**Crystals that contain titanium: elastic constant C11 and shear modulus**

For 13 crystals that contain titanium, the elastic constant C11 and shear modulus were calculated with PBE, using GPAW, and are given in the following table. Mean atomic masses are included for reference. They are fixed by the formula and are not calculated quantities.

| crystal | mean atomic mass (u) | C11 (GPa) | shear modulus (GPa) |
|---|---|---|---|
| Ti3Ag (Cu3Au type) | 63 | 146.6 | 28.4 |
| Ti3Au (Cu3Au type) | 85 | 165.7 | 30.5 |
| TiAg (CsCl type) | 78 | 125.4 | 32.4 |
| Sr2TiPbO6 (P4mm) | 53 | 212.9 | 45.3 |
| TiAs (P6_3/mmc) | 61 | 184.1 | 72.2 |
| Ba2TiPbO6 (Fm-3m) | 63 | 237.0 | 79.7 |
| PbTiO3 (cubic perovskite) | 61 | 285.3 | 91.0 |
| TiAlRu2 (Heusler) | 69 | 330.2 | 93.0 |
| CaTiO3 (cubic perovskite) | 27 | 334.7 | 103.8 |
| TiRu (CsCl type) | 74 | 413.9 | 108.3 |
| TiO2 (rutile) | 27 | 259.5 | 108.5 |
| ZrTiN2 (P4/mmm) | 42 | 467.8 | 166.4 |
| HfTiN2 (P4/mmm) | 64 | 492.6 | 170.0 |

With respect to the elastic constant C11, the extremes are HfTiN2 at 492.6 GPa and TiAg at 125.4 GPa. Crystals with a higher elastic constant C11 tend to have a higher shear modulus as well. Of TiAlRu2 and TiO2, it is TiAlRu2 that has the higher elastic constant C11 (330.2 GPa, against 259.5 GPa for TiO2). Its shear modulus, however, is lower: 93.0 GPa against 108.5 GPa.